Below are 10 films with (0001) faces with their surface energy and mean nearest-neighbour distance, as calculated in UPET with PET-OMat-S+D3(BJ).

| crystal | crystal structure | film | surface energy (J/m²) | mean nearest-neighbour distance (Å) |
|---|---|---|---|---|
| Ge3N4(0001) | P6_3/m | 7.8 Å | 2.26 | 1.8055 |
| LaCl3(0001) | P6_3/m | 6.6 Å | 0.52 | 2.7907 |
| B6As(0001) | R-3m | 7.9 Å | 3.33 | 1.7449 |
| Gd2O3(0001) | P-3m1 | 11.7 Å | 1.06 | 2.3149 |
| Si3N4(0001) | P6_3/m | 5.8 Å | 3.00 | 1.6651 |
| Al2O3(0001) | R-3c | 4.4 Å | 2.14 | 1.7456 |
| Sc2O3(0001) | P-3m1 | 16.6 Å | 0.83 | 2.1102 |
| Lu2O3(0001) | P-3m1 | 5.8 Å | 1.07 | 2.2192 |
| Rh2O3(0001) | R-3c | 9.3 Å | 1.66 | 1.9782 |
| CaMg2Bi2(0001) | P-3m1 | 15.2 Å | 0.70 | 2.9432 |

There is a rough trend that the mean nearest-neighbour distance is smaller where the surface energy is higher. Ge3N4(0001) and Al2O3(0001) do not follow this. The surface energy of Ge3N4(0001) is higher (2.26 J/m² versus 2.14 J/m²), but its mean nearest-neighbour distance of 1.8055 Å is larger than the 1.7456 Å of Al2O3(0001). Of all crystals in the table, CaMg2Bi2(0001) has the largest mean nearest-neighbour distance (2.9432 Å) and Si3N4(0001) the smallest mean nearest-neighbour distance (1.6651 Å).